### Results for point defects in crystals that contain phosphorus: maximum atomic spin moment and gap between filled and empty levels

The table lists 11 point defects in crystals that contain phosphorus with their maximum atomic spin moment and gap between filled and empty levels. We calculated these values with PBE, using CP2K. Structural relaxation preceded these calculations and used r2SCAN.

| crystal | crystal structure | defect | max. spin moment of an atom (μB) | gap between filled and empty levels (eV) |
|---|---|---|---|---|
| TaPO5 | C2/c | Sn-doped, cell of 28 atoms | 0.8 | 0.86 |
| Cu2WP2Cl2 | – | Ta-doped, sheet, cell of 28 atoms | 0.4 | 0.24 |
| GaAlP2 | R3m | Al-on-P antisite (next to 3 Ga and 1 P), cell of 28 atoms | 0.0 | 0.00 |
| FeP2 | Pnnm | P-on-Fe antisite, cell of 24 atoms | 0.5 | 0.00 |
| Al5As2P3 | R3m | Ti-doped, cell of 30 atoms | 1.0 | 0.00 |
| Na3P | P6_3/mmc | Si-doped, cell of 24 atoms | 0.6 | 0.00 |
| LaYP2O8 | I-4m2 | P vacancy (site 1 of 2), cell of 35 atoms | 0.4 | 0.78 |
| Sr3P4 | Fdd2 | Si-doped, cell of 28 atoms | 0.4 | 0.07 |
| B6PN5 | R3 | B-on-P antisite, cell of 48 atoms | 0.8 | 0.42 |
| BaSnP2O8 | C2/m | 25% Si | 0.6 | 0.00 |
| Al6Sb3AsP2 | Pmm2 | Ru-doped, cell of 48 atoms | 0.6 | 0.14 |

No systematic dependence of the maximum atomic spin moment on the gap between filled and empty levels appears in these data.